Computed minimum direct gap, volume per atom and density for a set of crystals that contain zinc

Calculated values of minimum direct gap, volume per atom and density are reported here for 9 crystals that contain zinc. They were obtained with CP2K at the LDA level. We note that the mean atomic mass follows from the composition and was not computed.

<table>
<tr><th>crystal</th><th>minimum direct gap (eV)</th><th>volume per atom (Å³)</th><th>mean atomic mass (u)</th><th>density (g/cm³)</th></tr>
<tr><td>Zn3CdSe4 (P-4m2)</td><td>0.896</td><td>23.147</td><td>78</td><td>5.599</td></tr>
<tr><td>CdZnS2 (P-6m2)</td><td>0.722</td><td>21.137</td><td>60</td><td>4.751</td></tr>
<tr><td>ZnPbI4 (R-3m)</td><td>1.938</td><td>34.260</td><td>130</td><td>6.303</td></tr>
<tr><td>Mg5ZnO6 (R3)</td><td>2.664</td><td>11.698</td><td>24</td><td>3.346</td></tr>
<tr><td>Ca3ZnO4 (Imm2)</td><td>2.284</td><td>14.568</td><td>31</td><td>3.557</td></tr>
<tr><td>Zn2CdS3 (Imm2)</td><td>1.478</td><td>20.429</td><td>57</td><td>4.597</td></tr>
<tr><td>Mg3ZnO4 (Cm)</td><td>2.393</td><td>11.676</td><td>25</td><td>3.596</td></tr>
<tr><td>Zn5TeSe4 (I-4m2)</td><td>0.984</td><td>22.876</td><td>77</td><td>5.592</td></tr>
<tr><td>Zn3Se2S (P3m1)</td><td>1.297</td><td>20.754</td><td>64</td><td>5.149</td></tr>
</table>

As a rule, though not in every case, the density is higher for crystals whose mean atomic mass is higher. Ca3ZnO4 and Mg3ZnO4 provide a counterexample. The mean atomic mass of Ca3ZnO4 is higher (31 u against 25 u), but the density of Ca3ZnO4 is lower (3.557 g/cm³ against 3.596 g/cm³). For each crystal the density was obtained as the mean atomic mass over the volume per atom, taking the mass in u and the volume in Å³, and converting to g/cm³ with a factor of 1.6605. Taking the 3 entries that contain oxygen separately, we obtain a mean density of 3.500 g/cm³, against 5.332 g/cm³ for the rest of the table. The density ranges from 3.346 g/cm³ for Mg5ZnO6 to 6.303 g/cm³ for ZnPbI4.